### Tin-doped crystals: calculated distance to the site's neighbours, substitution energy, density of states near the Fermi level and change in volume per atom

The table below summarises the distance to the site's neighbours, substitution energy, density of states near the Fermi level and change in volume per atom of 12 tin-doped crystals. All values were obtained from r2SCAN calculations performed in the unnamed code.

| crystal | crystal structure | defect | mean distance to neighbours (Å) | substitution energy (eV) | DOS within 0.4 eV of the Fermi level (states/eV per atom) | change in volume (%) |
|---|---|---|---|---|---|---|
| MnO2 | rutile | Sn-doped, cell of 24 atoms | 2.011 | 1.202 | 0.024 | 4.10 |
| Si5Ge3C2 | Cm | Sn-doped, cell of 30 atoms | 2.464 | 1.376 | 0.081 | 1.94 |
| HfWN2 | P-6m2 | Sn-doped, cell of 36 atoms | 2.264 | 4.186 | 0.156 | 0.99 |
| Ba2MgGa7 | P-4m2 | Sn-doped, cell of 40 atoms | 2.778 | -0.077 | 0.264 | 0.60 |
| Nb2WSi3C6 | P3m1 | Sn-doped, cell of 48 atoms | 2.349 | 6.438 | 0.290 | 4.25 |
| Al7Si | P4/mmm | Sn-doped, cell of 64 atoms | 2.902 | 0.603 | 0.390 | 1.39 |
| MoN | P6_3mc | Sn-doped, cell of 32 atoms | 2.301 | 5.017 | 0.417 | 1.77 |
| In7Sb2As5 | C2/m | Sn-doped, cell of 28 atoms | 3.023 | 0.296 | 0.477 | 0.09 |
| La2GaIn | P4/mmm | Sn-doped, cell of 32 atoms | 3.347 | -0.241 | 0.594 | 0.91 |
| TiS | NiAs type | Sn-doped, cell of 36 atoms | 2.650 | 5.003 | 0.663 | 3.76 |
| TiTaAl2 | P2/m | Sn-doped, cell of 36 atoms | 2.933 | 0.312 | 0.790 | 1.07 |
| Sc9Al3O2 | P-3m1 | Sn-doped, cell of 28 atoms | 3.135 | -0.523 | 0.861 | 0.67 |

On the whole, the data show a positive tendency, with a higher substitution energy mostly found alongside a larger change in volume per atom. One exception is Sn-doped MnO2 relative to Sn-doped MoN. The change in volume per atom is 4.10 % for Sn-doped MnO2 and 1.77 % for Sn-doped MoN, but the substitution energy of Sn-doped MnO2, 1.202 eV, is lower than the 5.017 eV of Sn-doped MoN. A further exception is found for Sn-doped Al7Si and Sn-doped HfWN2: Sn-doped Al7Si has the larger change in volume per atom of the two (1.39 % against 0.99 %), yet its substitution energy (0.603 eV) is lower than that of Sn-doped HfWN2 (4.186 eV). Across the table, the change in volume per atom spans from 0.09 % in Sn-doped In7Sb2As5 up to 4.25 % in Sn-doped Nb2WSi3C6.

Defect energies are given for neutral defects, taking the pure elements as the reservoirs for exchanged atoms.